### Crystals of space group Ama2: volume per atom and density

For 10 crystals of space group Ama2, the volume per atom and density listed here come from calculations with SevenNet-0, carried out in SevenNet.

| crystal | volume per atom (Å³) | density (g/cm³) |
|---|---|---|
| LiHS | 16.2 | 1.37 |
| SiGe | 21.8 | 3.83 |
| SiSn | 27.5 | 4.43 |
| MgZnSn2As4 | 27.6 | 4.72 |
| Zn2GeSnAs4 | 25.0 | 5.16 |
| AlGaIn2N4 | 13.5 | 5.87 |
| Nb2VNi | 15.4 | 7.99 |
| Mn2FeGe | 11.8 | 8.39 |
| Ni2CuSn | 13.3 | 9.35 |
| NbV2Pt | 15.2 | 10.64 |

The volume per atom and the density tend to pull in opposite directions: where the volume per atom is larger, the density is usually lower. MgZnSn2As4 and LiHS go against the tendency: MgZnSn2As4 has the larger volume per atom of the two (27.6 Å³ against 16.2 Å³), while its density is higher (4.72 g/cm³ against 1.37 g/cm³).

The higher density of MgZnSn2As4 despite its larger volume per atom follows from the mass of its atoms. On average they weigh 78 u, whereas those of LiHS weigh 13 u, and this difference decides the comparison. A second exception involves NbV2Pt and Mn2FeGe: NbV2Pt has the larger volume per atom, 15.2 Å³ against 11.8 Å³, yet its density is higher, at 10.64 g/cm³ compared with 8.39 g/cm³ for Mn2FeGe. Why is NbV2Pt denser than Mn2FeGe when its volume per atom is larger? Because its atoms are heavier on average, 97 u against 60 u, and the greater mass more than makes up for the extra room. These calculations say nothing about whether each crystal can be made in practice, and a few of them have so far existed only on paper.